**Density of states near the Fermi level, work function and mean nearest-neighbour distance of films with (001) faces**

The table below lists the density of states near the Fermi level, work function and mean nearest-neighbour distance of 14 films with (001) faces, calculated with PBEsol in VASP.

| crystal | crystal structure | film | DOS within 0.2 eV of the Fermi level (states/eV per atom) | work function (eV) | mean nearest-neighbour distance (Å) |
|---|---|---|---|---|---|
| Zn2Cu5(001) | C2/m | 17.5 Å | 0.339 | 4.57 | 2.50 |
| AlNi3B2(001) | – | 9 Å, Al at the surface | 0.430 | 4.10 | 2.01 |
| Pd3Bi2As4(001) | – | 9 Å, Bi at the surface | 0.510 | 4.37 | 2.51 |
| GaIr3Ge2(001) | – | 9 Å, Ga at the surface | 0.502 | 4.49 | 2.46 |
| ZrSi2(001) | Cmcm | 3.7 Å | 0.544 | 4.18 | 2.48 |
| TaB(001) | Cmcm | 9.4 Å | 0.281 | 3.69 | 2.07 |
| Ni(001) | – | 9 Å, Ni at the surface | 1.702 | 5.05 | 2.41 |
| TiCu2(001) | – | 9 Å, Cu at the surface | 0.712 | 4.62 | 2.54 |
| TiWMoSi6(001) | – | 10 Å, Ti at the surface | 0.568 | 4.44 | 2.57 |
| MgMnGe(001) | P4/nmm | 19.3 Å | 0.565 | 3.57 | 2.56 |
| YSb(001) | rock salt | 12.2 Å | 0.133 | 4.20 | 3.02 |
| Ir(001) | fcc | 13.4 Å | 1.086 | 5.69 | 2.67 |
| HfMnAu(001) | – | 12 Å, Mn at the surface | 0.734 | 3.71 | 2.77 |
| IrTe2(001) | C2/m | 8.8 Å | 0.315 | 4.54 | 2.57 |

At the top of the range for mean nearest-neighbour distance was YSb(001) with 3.02 Å. At the bottom was AlNi3B2(001) with 2.01 Å. No clear trend linked the mean nearest-neighbour distance to the density of states near the Fermi level in this set of crystals.